### Mean nearest-neighbour distance and maximum zone-centre phonon frequency without LO shift of crystals that contain silicon

The workflow computed mean nearest-neighbour distance and maximum zone-centre phonon frequency without LO shift for 15 crystals that contain silicon. It used PBEsol as the method and the unnamed code as the program. The results are collected in the following table. Unlike the other values, the mean atomic mass requires no calculation. The formula determines it.

| crystal | structure | mean nearest-neighbour distance (Å) | mean atomic mass (u) | max. phonon at Γ, no LO shift (cm⁻¹) |
|---|---|---|---|---|
| SiSn2PbO8 | Cmmm | 1.93 | 50 | 756.38 |
| Mo2SiGe | Cmmm | 2.52 | 73 | 402.40 |
| Si2Ge3 | R3m | 2.39 | 55 | 465.39 |
| SiO2 | C222_1 | 1.61 | 20 | 1233.76 |
| ZrTa2MoSi2 | Fmm2 | 2.60 | 101 | 429.05 |
| TiSiN | I-4m2 | 1.91 | 30 | 700.98 |
| Au2HgSiSe4 | I-42m | 2.43 | 117 | 369.06 |
| SiGe2PbO8 | Cmm2 | 1.86 | 42 | 805.40 |
| Si2GeC | P-4m2 | 2.06 | 35 | 621.96 |
| SiGe5N8 | R-3m | 1.91 | 36 | 849.13 |
| ZnCuAgSiS4 | I-4 | 2.23 | 49 | 489.83 |
| Si14SnPb | P-42m | 2.40 | 45 | 460.05 |
| ZrTaSi2 | P4/mmm | 2.60 | 82 | 411.90 |
| ZrSi2N4 | R3m | 1.86 | 29 | 917.50 |
| HfMoSi | P3m1 | 2.53 | 101 | 426.51 |

As a rule, the maximum zone-centre phonon frequency without LO shift is lower in crystals whose mean nearest-neighbour distance is larger. The tendency does not hold for every pair. For ZrTa2MoSi2, the mean nearest-neighbour distance is larger than for Au2HgSiSe4 (2.60 Å and 2.43 Å), but the maximum zone-centre phonon frequency without LO shift is higher (429.05 cm⁻¹ and 369.06 cm⁻¹).